This table holds the band gap and electron affinity of 15 films with (10-10) faces. The numbers come from HSE06 calculations run in VASP. The crystal structures were relaxed beforehand with another method, r2SCAN.

| crystal | crystal structure | film | band gap (eV) | electron affinity (eV) |
|---|---|---|---|---|
| KSnAs(10-10) | P6_3mc | 3.6 Å | 1.14 | 3.4 |
| GaSb(10-10) | wurtzite | 11.2 Å | 1.03 | 3.8 |
| Li2SnF6(10-10) | P-31m | 8.7 Å | 7.90 | 2.7 |
| AlInCu2O4(10-10) | P-3m1 | 13.3 Å | 1.65 | 4.0 |
| Cs2ScCoBr6(10-10) | P-3m1 | 13.1 Å | 2.12 | 2.0 |
| ZnHgS2(10-10) | P6_3mc | 6.8 Å | 1.94 | 4.2 |
| Al5GaN6(10-10) | P31m | 14.1 Å | 4.23 | 2.4 |
| HgTe(10-10) | wurtzite | 15.9 Å | 0.74 | 4.5 |
| MgTe(10-10) | NiAs type | 7.2 Å | 2.22 | 3.9 |
| MgPb3S4(10-10) | R-3m | 5.8 Å | 0.93 | 4.2 |
| AlAs(10-10) | wurtzite | 13.9 Å | 2.16 | 3.6 |
| InSb(10-10) | wurtzite | 4.0 Å | 1.81 | 3.4 |
| BN(10-10) | wurtzite | 4.4 Å | 5.60 | 0.9 |
| InN(10-10) | wurtzite | 15.3 Å | 0.82 | 4.9 |
| ScAl2GaO6(10-10) | P-3m1 | 10.9 Å | 4.02 | 3.0 |

Crystals with a larger electron affinity tend to have a smaller band gap. Compare ZnHgS2(10-10) (electron affinity 4.2 eV, band gap 1.94 eV) with GaSb(10-10) (electron affinity 3.8 eV, band gap 1.03 eV). ZnHgS2(10-10) has the larger electron affinity, yet the larger band gap. There is a further exception. MgTe(10-10) has a larger electron affinity than KSnAs(10-10), 3.9 eV against 3.4 eV. Its band gap, however, is larger. The values are 2.22 eV for MgTe(10-10) and 1.14 eV for KSnAs(10-10).